Using UPET with PET-OMat-S, we computed the elastic constant C44, density and elastic constant C12 for a set of 12 crystals with the cubic perovskite structure, listed in the table that follows.

```json
[
  {"crystal": "RbSnBr3", "C44 (GPa)": 4, "density (g/cm³)": 3.6, "C12 (GPa)": 7},
  {"crystal": "CsCuCl3", "C44 (GPa)": 23, "density (g/cm³)": 4.1, "C12 (GPa)": 27},
  {"crystal": "CsPbBr3", "C44 (GPa)": 4, "density (g/cm³)": 4.4, "C12 (GPa)": 6},
  {"crystal": "PrFeS3", "C44 (GPa)": 18, "density (g/cm³)": 5.1, "C12 (GPa)": 65},
  {"crystal": "SrZrO3", "C44 (GPa)": 74, "density (g/cm³)": 5.2, "C12 (GPa)": 74},
  {"crystal": "CaRuO3", "C44 (GPa)": 38, "density (g/cm³)": 5.2, "C12 (GPa)": 118},
  {"crystal": "TlGeI3", "C44 (GPa)": 7, "density (g/cm³)": 5.3, "C12 (GPa)": 10},
  {"crystal": "BaCrO3", "C44 (GPa)": 113, "density (g/cm³)": 6.2, "C12 (GPa)": 122},
  {"crystal": "NaTaO3", "C44 (GPa)": 77, "density (g/cm³)": 6.6, "C12 (GPa)": 72},
  {"crystal": "BaRuO3", "C44 (GPa)": 77, "density (g/cm³)": 7.2, "C12 (GPa)": 110},
  {"crystal": "NbPbO3", "C44 (GPa)": 41, "density (g/cm³)": 8.3, "C12 (GPa)": 106},
  {"crystal": "SnPbO3", "C44 (GPa)": 75, "density (g/cm³)": 8.8, "C12 (GPa)": 87}
]
```

Crystals with a higher elastic constant C44 mostly have a higher elastic constant C12 as well, though the trend is not strict. Not every crystal fits, though. NaTaO3 has an elastic constant C44 of 77 GPa against 38 GPa for CaRuO3, but its elastic constant C12, at 72 GPa, is lower than the 118 GPa of CaRuO3. The 7 crystals that contain oxygen have a mean elastic constant C12 of 98 GPa, compared with 23 GPa for the rest.